## Point defects in crystals that contain platinum: density of states near the Fermi level and distance to the site's neighbours

We used the unnamed code with HSEsol to calculate the density of states near the Fermi level and distance to the site's neighbours of 9 point defects in crystals that contain platinum. The table shows the values.

```
crystal   crystal structure                      defect  DOS within 0.4 eV of the Fermi level (states/eV per atom)  mean distance to neighbours (Å)
Nb3Pt                 Pm-3n  Cu-doped, cell of 32 atoms                                                       0.78                           2.8144
AlPt3            Cu3Au type  Pb-doped, cell of 32 atoms                                                       0.46                           2.8200
ScInPdPt              F-43m  Tl-doped, cell of 32 atoms                                                       0.37                           2.8538
In2Pt          antifluorite  Al-doped, cell of 24 atoms                                                       0.32                           2.8365
TiPt3              P6_3/mmc  Au-doped, cell of 32 atoms                                                       0.27                           2.7658
PtSi                   Pnma                    12.5% Zr                                                       0.26                           2.7378
Pt2Si                I4/mmm  Mn-doped, cell of 24 atoms                                                       0.14                           2.6080
Pt2Ge                  P31m  Bi-doped, cell of 54 atoms                                                       0.14                           2.7128
AlPt                  P2_13                    6.25% Mn                                                       0.11                           2.7035
```

Where the distance to the site's neighbours is larger, the density of states near the Fermi level is usually higher too. An exception is Tl-doped ScInPdPt. Its distance to the site's neighbours is larger than that of Cu-doped Nb3Pt (2.8538 Å against 2.8144 Å), but its density of states near the Fermi level is lower: 0.37 states/eV per atom against 0.78 states/eV per atom.

The density of states near the Fermi level is highest for Cu-doped Nb3Pt and lowest for AlPt with 6.25% Mn. Cu-doped Nb3Pt and Pb-doped AlPt3 have nearly the same distance to the site's neighbours, 2.8144 Å and 2.8200 Å. Their densities of states near the Fermi level differ clearly, 0.78 states/eV per atom against 0.46 states/eV per atom.